## Table of density, elastic constant C12, mean nearest-neighbour distance and minimum optical phonon frequency for crystals that contain phosphorus

Calculations with SevenNet-0 in SevenNet gave the density, elastic constant C12, mean nearest-neighbour distance and minimum optical phonon frequency of 10 crystals that contain phosphorus, which the table reports.

```
crystal    structure  density (g/cm³)  C12 (GPa)  mean nearest-neighbour distance (Å)  min. optical phonon at Γ (cm⁻¹)
Al4SbPN2        P3m1              3.8         46                                 2.15                            34.12
Cu2PF          P-4m2              5.5         50                                 2.16                            40.86
Ga5SbP2N2        R3m              4.9         53                                 2.17                            27.31
Y4ZnP4O        P-43m              4.5         66                                 2.28                            79.63
LiNi6P4        P-6m2              6.2        157                                 2.29                            97.71
ZnGeAsP          R3m              4.6         50                                 2.41                            61.30
GaInP2         P-4m2              4.4         41                                 2.45                            86.10
Zn6As3P         R-3m              5.2         54                                 2.51                           -57.17
In2SbP           R3m              5.1         29                                 2.65                            42.71
Zr10Al3P3      P-62m              5.7        104                                 2.75                            60.47
```

The table shows no clear relation between the minimum optical phonon frequency and the elastic constant C12. ZnGeAsP and Zr10Al3P3 have nearly the same minimum optical phonon frequency (61.30 cm⁻¹ and 60.47 cm⁻¹) but clearly different elastic constants C12 (50 GPa and 104 GPa).

In the table of phonon frequencies, a negative value stands for an imaginary mode. Such a mode shows that the structure is unstable as given.